The table lists the maximum gap near the Fermi level, change in volume per atom and distance to the site's neighbours of 10 point defects in crystals that contain zirconium, calculated with HSE06 in the unnamed code.

```json
[
  {"crystal": "ScZrAgS4", "crystal structure": "Imma", "defect": "Cl-doped, cell of 28 atoms", "max. gap near the Fermi level (eV)": 1.44, "change in volume (%)": 0.252, "mean distance to neighbours (Å)": 2.7670},
  {"crystal": "ZrO2", "crystal structure": "P2_1/c", "defect": "12.5% Lu", "max. gap near the Fermi level (eV)": 5.15, "change in volume (%)": 1.635, "mean distance to neighbours (Å)": 2.2506},
  {"crystal": "SrZrO3", "crystal structure": "Pnma", "defect": "P-doped, cell of 40 atoms", "max. gap near the Fermi level (eV)": 1.67, "change in volume (%)": 3.387, "mean distance to neighbours (Å)": 2.4684},
  {"crystal": "ZrSiO4", "crystal structure": "I4_1/a", "defect": "Sb-doped, cell of 48 atoms", "max. gap near the Fermi level (eV)": 3.11, "change in volume (%)": 2.912, "mean distance to neighbours (Å)": 1.9548},
  {"crystal": "ScZrAgSe4", "crystal structure": "Imma", "defect": "Lu-doped, cell of 28 atoms", "max. gap near the Fermi level (eV)": 0.99, "change in volume (%)": 1.085, "mean distance to neighbours (Å)": 2.8063},
  {"crystal": "Ba2ZrO4", "crystal structure": "I4/mmm", "defect": "S-doped, cell of 35 atoms", "max. gap near the Fermi level (eV)": 4.20, "change in volume (%)": 4.265, "mean distance to neighbours (Å)": 2.4777},
  {"crystal": "ZrZnN2", "crystal structure": "P3m1", "defect": "P-doped, cell of 36 atoms", "max. gap near the Fermi level (eV)": 2.77, "change in volume (%)": 2.706, "mean distance to neighbours (Å)": 2.4707},
  {"crystal": "BaZrO3", "crystal structure": "cubic perovskite", "defect": "16.7% P", "max. gap near the Fermi level (eV)": 1.41, "change in volume (%)": 11.666, "mean distance to neighbours (Å)": 2.6124},
  {"crystal": "LiZrAlPd", "crystal structure": "F-43m", "defect": "Na-doped, cell of 32 atoms", "max. gap near the Fermi level (eV)": 1.06, "change in volume (%)": 1.210, "mean distance to neighbours (Å)": 2.8020},
  {"crystal": "Zr3TiO8", "crystal structure": "P-43m", "defect": "Hf-doped, cell of 48 atoms", "max. gap near the Fermi level (eV)": 5.26, "change in volume (%)": 0.734, "mean distance to neighbours (Å)": 1.9941}
]
```

In most cases, a crystal with a larger maximum gap near the Fermi level has a smaller distance to the site's neighbours. The tendency does not hold for ZrO2 with 12.5% Lu and Sb-doped ZrSiO4: ZrO2 with 12.5% Lu has the larger maximum gap near the Fermi level, 5.15 eV against 3.11 eV, but a larger distance to the site's neighbours, 2.2506 Å against 1.9548 Å.

Looking at the maximum gap near the Fermi level column, the largest value belongs to Hf-doped Zr3TiO8 (5.26 eV) and the smallest to Lu-doped ScZrAgSe4 (0.99 eV). Grouping the crystals helps here: the 6 that contain oxygen have a mean maximum gap near the Fermi level of 3.47 eV, the rest a mean of 1.56 eV.